## Table of crystals of three elements: formation energy and mean nearest-neighbour distance

With PBE+D3(BJ) in VASP 6.6.1, the formation energy and mean nearest-neighbour distance were calculated for 10 crystals of three elements. The results are listed in the table. The column of mean atomic mass comes from the formula, not from the calculations.

```
crystal   structure  formation energy (eV/atom)  mean nearest-neighbour distance (Å)  mean atomic mass (u)
W4Te3S5        P3m1                      -0.549                                2.520                 106.5
MgSn7O8        I4mm                      -1.490                                2.188                  61.5
ReWSe4           Pm                      -0.383                                2.525                 114.3
HfSn3Te8       P2/m                      -0.274                                2.936                 129.6
Cu2AsBr        P3m1                      -0.001                                2.405                  70.5
NbSeO        P6_3mc                      -1.473                                2.264                  62.6
W2TeSe3        C2/m                      -0.420                                2.566                 122.0
PtSeS           P-1                      -0.414                                2.437                 102.0
Pt2SnS6       P-3m1                      -0.476                                2.453                  77.9
GaIn3Te4         Pm                      -0.267                                2.739                 115.6
```

In most cases, a higher mean atomic mass goes with a larger mean nearest-neighbour distance. Exceptions may occur. W2TeSe3 is an exception. Its mean atomic mass is higher than that of GaIn3Te4 (122.0 u against 115.6 u). Yet its mean nearest-neighbour distance, 2.566 Å, is smaller than that of GaIn3Te4, 2.739 Å. Of all entries, the mean nearest-neighbour distance of HfSn3Te8 is largest (2.936 Å). That of MgSn7O8 is smallest (2.188 Å).